### Maximum zone-centre phonon frequency without LO shift, mean nearest-neighbour distance, density and minimum optical phonon frequency of crystals that contain sulfur

The table lists maximum zone-centre phonon frequency without LO shift, mean nearest-neighbour distance, density and minimum optical phonon frequency for 15 crystals that contain sulfur. All values are calculated with MACE-MPA-0 in MACE 0.3.16.

```
crystal     structure  max. phonon at Γ, no LO shift (cm⁻¹)  mean nearest-neighbour distance (Å)  density (g/cm³)  min. optical phonon at Γ (cm⁻¹)
SrAl2B2S7         R32                                786.06                               1.9957              2.0                            −97.3
ScCuSO           Pmm2                                411.74                               2.1171              4.4                            103.0
ZnBeS2           P3m1                                516.54                               2.1759              3.3                            116.9
GdTiSO2        P4/mmm                                448.87                               2.2033              6.1                           −184.9
TiSnS2O2         Cmmm                                591.87                               2.2037              4.5                           −255.3
Ba2Hf2SO5        Pmmm                                711.52                               2.2900              7.4                           −224.2
MgNi4S6           R-3                                347.53                               2.3204              4.5                             82.7
Mg2BeSeS2        P3m1                                553.39                               2.3270              2.6                             46.0
ZrTiGe2S8        Immm                                360.44                               2.3880              3.6                            −39.5
HfS2           Pca2_1                                330.76                               2.5030              6.8                             53.1
MgCd3Se2S2       P3m1                                289.14                               2.5941              4.4                             30.6
InGeSbS4        I-4m2                                267.75                               2.6091              4.5                           −181.2
KHf2BiS6       P4/mmm                                414.96                               2.6690              5.4                           −110.6
BaSnS3       P6_3/mmc                                320.57                               2.7553              4.4                            −52.4
Sn3TeSeS           Cm                                196.41                               2.9281              5.8                             31.8
```

Where maximum zone-centre phonon frequency without LO shift is higher, mean nearest-neighbour distance is mostly smaller. Ba2Hf2SO5 and ScCuSO go against this. Ba2Hf2SO5 has the higher maximum zone-centre phonon frequency without LO shift (711.52 cm⁻¹ against 411.74 cm⁻¹) but a larger mean nearest-neighbour distance (2.2900 Å against 2.1171 Å). Similar maximum zone-centre phonon frequency without LO shift, different mean nearest-neighbour distance: ScCuSO has 411.74 cm⁻¹ and 2.1171 Å, KHf2BiS6 has 414.96 cm⁻¹ and 2.6690 Å. The largest mean nearest-neighbour distance belongs to Sn3TeSeS at 2.9281 Å, the smallest mean nearest-neighbour distance to SrAl2B2S7 at 1.9957 Å.

In this table, a negative phonon frequency stands for an imaginary one, which shows that the structure is unstable as given.